Young's modulus, minimum direct gap and minimum optical phonon frequency of crystals that contain oxygen

Listed: Young's modulus, minimum direct gap and minimum optical phonon frequency of 10 crystals that contain oxygen, computed with PBEsol in VASP.

| crystal | Young's modulus (GPa) | minimum direct gap (eV) | min. optical phonon at Γ (cm⁻¹) |
|---|---|---|---|
| CdAgHCO3 (P-6m2) | 32.9 | 2.1 | -172.54 |
| InAgO2 (P6_3/mmc) | 87.7 | 1.0 | 28.86 |
| Bi2SO2 (P-3m1) | 116.2 | 2.0 | 70.59 |
| CaTiO3 (R-3) | 165.7 | 3.7 | 187.49 |
| LuYO3 (R32) | 178.2 | 4.2 | 131.85 |
| SrCa3O4 (R-3m) | 181.1 | 3.6 | 103.35 |
| GeTeO4 (Cmmm) | 202.1 | 1.6 | 69.99 |
| SrHf2PbO6 (Fm-3m) | 248.3 | 3.2 | -171.40 |
| K2TaVO6 (Fm-3m) | 283.2 | 0.7 | -288.80 |
| MgSiO3 (R32) | 323.0 | 5.3 | 220.47 |

MgSiO3 has the highest minimum optical phonon frequency in the table, at 220.47 cm⁻¹. K2TaVO6 has the lowest, at -288.80 cm⁻¹. Where the minimum direct gap is larger, the minimum optical phonon frequency is usually higher as well. Compare CdAgHCO3 (minimum direct gap 2.1 eV, minimum optical phonon frequency -172.54 cm⁻¹) with InAgO2 (minimum direct gap 1.0 eV, minimum optical phonon frequency 28.86 cm⁻¹). CdAgHCO3 has the larger minimum direct gap, yet the lower minimum optical phonon frequency.

Any frequency given as negative is imaginary. The presence of such a mode indicates that the structure is unstable in this form.